The table lists the density of states near the Fermi level and maximum atomic spin moment of 9 films with (10-10) faces. All values were calculated with PBE in GPAW.

```
crystal	crystal structure	film	DOS within 0.2 eV of the Fermi level (states/eV per atom)	max. spin moment of an atom (μB)
FeGe(10-10)	P6/mmm	10.0 Å	0.6	2.087
Fe2Ni(10-10)	P-3m1	3.5 Å	1.2	2.833
CrSe(10-10)	NiAs type	13.1 Å	0.5	3.447
Co(10-10)	hcp	6.5 Å	1.0	1.845
CrGeTe2(10-10)	P-3m1	10.8 Å	0.3	3.409
MnSb(10-10)	NiAs type	7.1 Å	0.6	3.328
CrSb(10-10)	NiAs type	13.9 Å	0.5	2.901
NbMnAs2(10-10)	P-3m1	12.4 Å	0.7	3.296
CrTe(10-10)	NiAs type	3.6 Å	0.4	3.483
```

- The density of states near the Fermi level ranges from 0.3 states/eV per atom for CrGeTe2(10-10) to 1.2 states/eV per atom for Fe2Ni(10-10).
- Crystals with a larger maximum atomic spin moment mostly have a lower density of states near the Fermi level. The tendency has exceptions.
- Compare MnSb(10-10) with CrSb(10-10). The maximum atomic spin moment of MnSb(10-10) is larger, at 3.328 μB versus 2.901 μB. Its density of states near the Fermi level, at 0.6 states/eV per atom versus 0.5 states/eV per atom, is higher all the same.
- The mean density of states near the Fermi level is 0.4 states/eV per atom for the 4 crystals that contain chromium. It is 0.8 states/eV per atom for the remaining ones.